Calculated ionisation energy and band gap of single layers

For 14 single layers, the ionisation energy and band gap were calculated with HSE06 using VASP and are given below. All structures had been relaxed with PBE prior to these calculations.

| crystal | ionisation energy (eV) | band gap (eV) |
|---|---|---|
| Ti2SeS3 | 6.9 | 1.308 |
| MnBi2S4 | 6.4 | 1.808 |
| Bi2S3 | 6.9 | 1.719 |
| BP | 5.4 | 1.399 |
| SnPbO2 | 5.2 | 3.286 |
| CuTe2Cl | 6.0 | 1.819 |
| SbAsN2 | 5.5 | 2.742 |
| MgSnI6 | 7.1 | 1.807 |
| Zr3HfS8 | 7.0 | 2.010 |
| Bi6TeSe3S5 | 6.5 | 1.547 |
| BiSb3Te6 | 5.4 | 1.069 |
| ZrHfTeSeS2 | 5.7 | 0.665 |
| In2S3 | 7.5 | 1.891 |
| BN | 6.6 | 5.633 |

No consistent trend connects the band gap with the ionisation energy here. With 7.5 eV, In2S3 shows the highest ionisation energy. SnPbO2 shows the lowest, with 5.2 eV. Crystals that contain sulfur, 7 in number, average 6.7 eV in ionisation energy, while the rest average 5.9 eV.